The table below gives the maximum atomic spin moment, volume per atom and formation energy for 16 crystals that contain manganese, all of them calculated with PBE in VASP.

| crystal | max. spin moment of an atom (μB) | volume per atom (Å³) | formation energy (eV/atom) |
|---|---|---|---|
| Mg2Mn2Te3Se (P3m1) | 4.29 | 24.45 | −0.511 |
| MnAuSb (I-4m2) | 4.11 | 22.22 | 0.021 |
| Ba2MnIr4Ge4 (Cmcm) | 4.03 | 21.03 | −0.488 |
| Y3Mn2Si3 (Cmcm) | 2.76 | 19.27 | −0.646 |
| Ca2MnZn2Ga9 (C222) | 3.31 | 18.85 | −0.181 |
| Mg3Mn3In2 (C2) | 3.30 | 18.75 | 0.154 |
| Mn5CuSb2 (I4/mcm) | 3.19 | 15.47 | 0.188 |
| YMn4In2Ni5 (P4/mbm) | 3.17 | 14.94 | −0.075 |
| Nb3Mn2CoB (Fd-3m) | 2.12 | 13.96 | −0.151 |
| Nb4Mn5Ni3 (P-6m2) | 0.00 | 13.13 | −0.164 |
| MnAlCoMo (P-43m) | 0.96 | 12.66 | −0.227 |
| MnNi9Pt2 (P4/mmm) | 3.38 | 11.96 | −0.080 |
| TiMnHg2O6 (P4/mmm) | 2.59 | 11.52 | −1.294 |
| Mn2CrSiC (I4/mcm) | 1.37 | 10.72 | −0.208 |
| YMnB4 (Pbam) | 0.98 | 9.57 | −0.654 |
| Mn4H5 (P-42m) | 2.99 | 7.56 | 0.063 |

The calculated maximum atomic spin moment is smallest for Nb4Mn5Ni3, with 0.00 μB, and largest for Mg2Mn2Te3Se, with 4.29 μB. The maximum atomic spin moment and the volume per atom broadly go together in this table. A larger maximum atomic spin moment usually comes with a larger volume per atom. The trend breaks down for MnNi9Pt2 relative to Y3Mn2Si3. Its maximum atomic spin moment is larger, at 3.38 μB against 2.76 μB, but its volume per atom is smaller, at 11.96 Å³ against 19.27 Å³.